### Table of maximum zone-centre phonon frequency without LO shift, mean nearest-neighbour distance and minimum optical phonon frequency for crystals of space group P3m1

In the following table you will find 11 crystals of space group P3m1 together with their maximum zone-centre phonon frequency without LO shift, mean nearest-neighbour distance and minimum optical phonon frequency. All of these numbers were calculated with LDA in VASP.

| crystal | max. phonon at Γ, no LO shift (cm⁻¹) | mean nearest-neighbour distance (Å) | min. optical phonon at Γ (cm⁻¹) |
|---|---|---|---|
| SnSeS | 312.48 | 2.619 | 148 |
| GeSeS | 352.15 | 2.465 | 141 |
| LuYO3 | 541.86 | 2.206 | 128 |
| CaZnO2 | 542.13 | 2.003 | 104 |
| Al3SbAsP | 419.22 | 2.436 | 53 |
| Cd2SeS | 273.15 | 2.530 | 38 |
| LiBTe2 | 604.39 | 2.304 | 32 |
| Mg3Te2Se | 308.54 | 2.652 | 32 |
| MgCdPI | 399.42 | 2.541 | 30 |
| GaAuTe2 | 209.20 | 2.636 | 25 |
| NaBSe2 | 787.87 | 2.162 | -70 |

Of all the crystals here, Mg3Te2Se has the largest mean nearest-neighbour distance (2.652 Å), while CaZnO2 has the smallest (2.003 Å). As a tendency, the maximum zone-centre phonon frequency without LO shift falls as the mean nearest-neighbour distance rises in this table. Compare SnSeS with Cd2SeS. Although SnSeS has the larger mean nearest-neighbour distance, 2.619 Å against 2.530 Å, its maximum zone-centre phonon frequency without LO shift of 312.48 cm⁻¹ is higher than that of Cd2SeS, 273.15 cm⁻¹.

In the table below I list a negative frequency wherever the calculation gave an imaginary one. An imaginary frequency means that the structure is not stable in this form.